In the following table I have gathered the distance to the site's neighbours and change in volume per atom of 15 point defects in crystals that contain antimony, which were obtained from PBE calculations carried out in GPAW 26.7.0.

```
crystal	crystal structure	defect	mean distance to neighbours (Å)	change in volume (%)
Ga2In4Sb3P3	Pmm2	25% Cd	2.82	-1.4
Al3Ga3SbAs5	P3m1	16.7% Si	2.45	-0.2
Al2GaInSb2As2	Pm	12.5% S, +1.2% biaxial strain in the (001) plane	2.61	-0.7
In2SbAs	P-4m2	Hg-doped, cell of 32 atoms	2.76	-0.2
Y4Sb2S3	P-6m2	25% Ge	3.01	-1.0
Ga2In4SbAs5	P3m1	6.67% Si	2.54	-0.2
Al2In2SbAs2P	Pmm2	25% Se	2.69	2.0
Ga3Sb2As	P3m1	Te-doped, cell of 24 atoms	2.80	3.4
Ga2BiSb	I-42d	Te-doped, cell of 32 atoms	2.83	0.5
Bi7Sb	R3m	14.3% Ge	2.89	-7.2
Ga3SbAs2	I-4m2	Zn-doped, cell of 30 atoms	2.49	-1.0
AlGaIn2Sb4	P3m1	Pb-doped, cell of 32 atoms	2.95	1.1
Al3Ga2SbAs4	R3m	Cd-doped, cell of 30 atoms	2.63	1.0
Ga3SbP2	P3m1	25% Te	2.75	1.0
Li3SbTe4	P-43m	As-doped, cell of 32 atoms	2.75	-1.6
```

Of all the crystals in the table, Te-doped Ga3Sb2As has the largest change in volume per atom at 3.4 %, while Bi7Sb with 14.3% Ge has the smallest change in volume per atom at -7.2 %. Knowing the distance to the site's neighbours of a crystal in this table does not give a clear indication of its change in volume per atom.